A look at crystals that contain molybdenum through their density and mean nearest-neighbour distance

None of the numbers in this table were measured. They are the density and mean nearest-neighbour distance of 9 crystals that contain molybdenum, computed with EAM in LAMMPS. One column is different in kind: the mean atomic mass is simply worked out from the formula of each crystal.

| crystal | density (g/cm³) | mean atomic mass (u) | mean nearest-neighbour distance (Å) |
|---|---|---|---|
| Fe5Mo3 (Im-3m) | 8.97 | 70.88 | 2.574 |
| NiMo (CsCl type) | 9.34 | 77.32 | 2.614 |
| CoMo3 (R-3m) | 9.67 | 86.70 | 2.684 |
| TiTaMo10 (I4/mmm) | 10.35 | 99.03 | 2.734 |
| TaMo4 (R-3m) | 11.72 | 112.95 | 2.736 |
| Ta2Mo (CdI2 type) | 14.80 | 152.62 | 2.774 |
| Ta2WMo2 (Fmmm) | 14.80 | 147.53 | 2.750 |
| W3Mo2 (C2/m) | 15.56 | 148.68 | 2.736 |
| W5Mo3 (P2) | 15.83 | 150.88 | 2.736 |

Of all the crystals in the table, Ta2Mo has the largest mean nearest-neighbour distance, at 2.774 Å, and Fe5Mo3 has the smallest, at 2.574 Å. Crystals with a larger mean nearest-neighbour distance tend to have a higher mean atomic mass as well. The tendency does not hold everywhere. Compared with W5Mo3, Ta2WMo2 has a larger mean nearest-neighbour distance (2.750 Å against 2.736 Å) but a lower mean atomic mass (147.53 u against 150.88 u). Although TiTaMo10 and W3Mo2 share almost the same mean nearest-neighbour distance, 2.734 Å and 2.736 Å, the mean atomic mass of TiTaMo10 is 99.03 u and that of W3Mo2 is 148.68 u.